## Crystals that contain oxygen: band gaps

The table below holds 12 crystals that contain oxygen. Its columns give the band gaps. The values come from calculations with LDA in CP2K. The geometries come from an earlier relaxation with PBEsol. The column for mean atomic mass comes from the chemical formula alone.

| crystal | structure | mean atomic mass (u) | band gap (eV) |
|---|---|---|---|
| Mg2SiO4 | spinel | 20.10 | 5.0 |
| YAl3O6 | R3 | 26.58 | 5.0 |
| Mg2ZrTiO6 | R3 | 28.37 | 3.2 |
| YAlO3 | cubic perovskite | 32.78 | 2.8 |
| ZrTiGe2O6 | I4mm | 38.03 | 1.5 |
| ZrO2 | Pca2_1 | 41.07 | 3.8 |
| MgCdO2 | P4/mmm | 42.18 | 0.2 |
| MnSnO3 | R-3 | 44.33 | 0.0 |
| YInO3 | R32 | 50.34 | 2.5 |
| La2MnO4 | I4/mmm | 56.68 | 0.0 |
| PbTiO3 | P4mm | 60.61 | 1.6 |
| LaSO | Cmce | 62.32 | 1.3 |

Split the table into two groups. The 3 crystals that contain yttrium average 3.4 eV in band gap. The rest average 1.8 eV. The mean atomic mass and the band gap tend to move in opposite directions. A higher mean atomic mass mostly comes with a smaller band gap. An exception appears with PbTiO3 and MgCdO2. Of the two, PbTiO3 has the higher mean atomic mass: 60.61 u versus 42.18 u. Its band gap, however, is larger: 1.6 eV versus 0.2 eV. Likewise, compare LaSO with MnSnO3. The mean atomic mass of LaSO is 62.32 u, and that of MnSnO3 is 44.33 u. The higher mean atomic mass belongs to LaSO. The band gap of LaSO is nevertheless larger, with 1.3 eV against 0.0 eV.

Keep in mind that LDA usually underestimates band gaps relative to measurement.